Calculated mean nearest-neighbour distance, Young's modulus and bulk modulus across crystals of two elements

Calculations with PBEsol in Quantum ESPRESSO supplied the mean nearest-neighbour distance, Young's modulus and bulk modulus shown here for 8 crystals of two elements. Only the formula is needed for the mean atomic mass, so it is not a result of the calculations.

```
crystal,structure,mean nearest-neighbour distance (Å),mean atomic mass (u),Young's modulus (GPa),bulk modulus (GPa)
Mg3Sb2,C2/m,2.8693,63.29,50.52,45
TlPd3,I4/mmm,2.7958,130.91,129.45,168
Cd2Pt,antifluorite,2.7337,139.97,44.55,102
WSi,CsCl type,2.6240,105.96,176.10,250
LiZn2,P6/mmm,2.5390,45.90,84.23,60
Ti2Fe,I4/mcm,2.4882,50.53,67.73,157
OsAs2,Pnnm,2.4433,113.36,310.18,185
ScB2,P6/mmm,2.0396,22.19,455.49,200
```

Young's modulus and bulk modulus tend to rise together here: where the Young's modulus is higher, the bulk modulus is usually higher too. For Mg3Sb2 (Young's modulus 50.52 GPa, bulk modulus 45 GPa) and Cd2Pt (Young's modulus 44.55 GPa, bulk modulus 102 GPa), the tendency fails: the higher Young's modulus belongs to Mg3Sb2, yet its bulk modulus is lower. At 250 GPa, the bulk modulus of WSi is the highest listed. Mg3Sb2 sits at the other end with 45 GPa.